The band gap and effective electron mass given here for 8 crystals that contain aluminium are computed values. They come from RPBE calculations carried out with SIESTA 5.4.2. The geometries used here come from an earlier relaxation with PBE. The mean atomic mass in the table comes from the formula alone. No calculation was needed for it. Some of these crystals exist only on paper. Calculations of this kind do not show whether all of them can be made.

| crystal | structure | band gap (eV) | electron mass (mₑ) | mean atomic mass (u) |
|---|---|---|---|---|
| LuYAl2O6 | P-3m1 | 3.55 | 0.4 | 41 |
| SrZrAl2O6 | Imm2 | 3.48 | 1.3 | 33 |
| HfAl2PbO6 | Imm2 | 3.07 | 1.2 | 54 |
| La2ScAlO6 | P4/mmm | 3.03 | 0.7 | 45 |
| Al2GaInO6 | R3 | 3.02 | 0.3 | 33 |
| Al4GaAs5 | Imm2 | 1.62 | 0.1 | 55 |
| Al3GaIn2N6 | P31m | 1.57 | 0.2 | 39 |
| Al2AsP | Pm | 1.41 | 0.3 | 40 |

In this table, effective electron mass and band gap mostly rise together. A few crystals may depart from this. An example against the trend is HfAl2PbO6. Its effective electron mass of 1.2 mₑ exceeds the 0.4 mₑ of LuYAl2O6. Its band gap of 3.07 eV is nonetheless smaller than that of LuYAl2O6, which is 3.55 eV. 5 crystals in the table contain oxygen. Their mean effective electron mass is 0.8 mₑ. The remaining crystals average 0.2 mₑ.